We calculate the effective hole mass, effective electron mass and minimum direct gap of 9 crystals that contain germanium with LDA, using SIESTA 5.4.2, and collect the results in the table below. We first relax all structures with PBEsol and then run the calculations on them.

| crystal | hole mass (mₑ) | electron mass (mₑ) | minimum direct gap (eV) |
|---|---|---|---|
| Si2GeSnO8 (Pm) | 1.4 | 0.34 | 2.107 |
| Mg4Si2GeSnO12 (P1) | 4.1 | 0.47 | 2.891 |
| Rb2GeSe3 (C2/m) | 1.6 | 0.86 | 1.438 |
| GeSn3O8 (Pmmm) | 1.5 | 0.16 | 0.435 |
| Ca2ZrGeO6 (Amm2) | 1.6 | 0.42 | 3.097 |
| GeC (R-3m) | 0.3 | 0.30 | 1.797 |
| Sr2ZrGeO6 (Amm2) | 1.4 | 0.35 | 2.552 |
| Zn2SiGeN4 (Pc) | 1.0 | 0.27 | 2.995 |
| ZrHfGe2O8 (I-4m2) | 2.2 | 0.51 | 4.102 |

Crystals with a larger effective hole mass mostly have a larger effective electron mass as well. A comparison of Mg4Si2GeSnO12 and Rb2GeSe3 runs against this tendency. Mg4Si2GeSnO12 has the larger effective hole mass of the two (4.1 mₑ against 1.6 mₑ), while its effective electron mass (0.47 mₑ) is smaller than that of Rb2GeSe3 (0.86 mₑ). Another exception concerns GeSn3O8 and GeC. The effective hole mass of GeSn3O8 reaches 1.5 mₑ, while that of GeC is 0.3 mₑ, but the effective electron mass of GeSn3O8 is smaller at 0.16 mₑ compared with 0.30 mₑ for GeC. Rb2GeSe3 has the largest effective electron mass in the table (0.86 mₑ), and GeSn3O8 has the smallest effective electron mass (0.16 mₑ).